The formation energy, density and mean nearest-neighbour distance of 6 crystals that contain palladium are given below. These values come from calculations with PBE+D3(BJ) in VASP 6.6.1.

| crystal | structure | formation energy (eV/atom) | density (g/cm³) | mean nearest-neighbour distance (Å) |
|---|---|---|---|---|
| PdPbBi | I4mm | -0.215 | 12.1 | 2.95 |
| PdPtSe2 | C2/m | -0.218 | 10.0 | 2.44 |
| PdSbI | Pca2_1 | -0.335 | 7.8 | 2.73 |
| PdS2 | Pbca | -0.373 | 5.2 | 2.16 |
| AlPd3Bi2I2 | I-4m2 | -0.395 | 8.6 | 2.83 |
| AlGa2Pd3I2 | I-4m2 | -0.508 | 7.5 | 2.72 |

There is a general trend between the formation energy and the density. It is not strict, but a higher formation energy mostly means a higher density. An example against the trend is PdSbI compared with AlPd3Bi2I2. With -0.335 eV/atom against -0.395 eV/atom, PdSbI has the higher formation energy. Its density, however, is lower: 7.8 g/cm³ against 8.6 g/cm³. Split the table into two groups. The 3 crystals that contain iodine have a mean formation energy of -0.413 eV/atom. The others have a mean of -0.269 eV/atom.